## Computed values of electron affinity and ionisation energy for films with (11-20) faces

SIESTA calculations at the PBE+D3(BJ) level were carried out for 9 films with (11-20) faces, and the resulting electron affinity and ionisation energy are tabulated below. Structural relaxation was carried out in advance with r2SCAN.

```
crystal           crystal structure    film  electron affinity (eV)  ionisation energy (eV)
CaClF(11-20)               P6_3/mmc   9.8 Å                   0.944                     6.2
NaBiS2(11-20)                  R-3m  12.2 Å                   2.873                     4.6
MgZnSe2(11-20)                 P3m1   6.2 Å                   3.203                     6.0
In3AsP2(11-20)                 P3m1   4.3 Å                   3.336                     5.2
CsCd4P3(11-20)                 R-3m   6.5 Å                   3.461                     3.8
CaAgAs(11-20)              P6_3/mmc   6.6 Å                   4.059                     4.1
GaAlAs2(11-20)                  R3m  10.1 Å                   4.155                     5.0
InB3Sb2P2(11-20)                R3m   9.3 Å                   4.279                     4.7
CaSb2O6(11-20)                P-31m   8.0 Å                   5.107                     6.9
```

The highest ionisation energy in the table is found for CaSb2O6(11-20) (6.9 eV), the lowest for CsCd4P3(11-20) (3.8 eV). The values in the table give no indication of a clear link between the ionisation energy and the electron affinity. The mean ionisation energy amounts to 4.6 eV among the 3 crystals that contain phosphorus and to 5.5 eV among the rest.